Here we have 6 crystals of space group P-43m that contain iodine. For each one, the formation energy, lattice parameter a and band gap were calculated with PBEsol in Quantum ESPRESSO. Band gaps calculated with PBEsol are usually smaller than measured ones.

| crystal | formation energy (eV/atom) | a (Å) | band gap (eV) |
|---|---|---|---|
| Cu4I3Br | -0.2813 | 5.847 | 0.912 |
| Cu3AgI4 | -0.2862 | 6.062 | 1.058 |
| Cu4I3Cl | -0.2880 | 5.781 | 0.880 |
| Cu4IBr3 | -0.3052 | 5.681 | 0.552 |
| Cu4ICl3 | -0.3601 | 5.450 | 0.595 |
| Na3LiI4 | -1.3375 | 6.876 | 3.791 |

- In the table, Na3LiI4 has the largest lattice parameter a. That value is 6.876 Å. At the other end sits Cu4ICl3, with 5.450 Å.
- Put the band gap next to the lattice parameter a. Where the band gap is larger, the lattice parameter a is mostly larger as well.
- Cu4ICl3 and Cu4IBr3 break the pattern. The band gap of Cu4ICl3 is larger: 0.595 eV against 0.552 eV. But its lattice parameter a is smaller: 5.450 Å against 5.681 Å.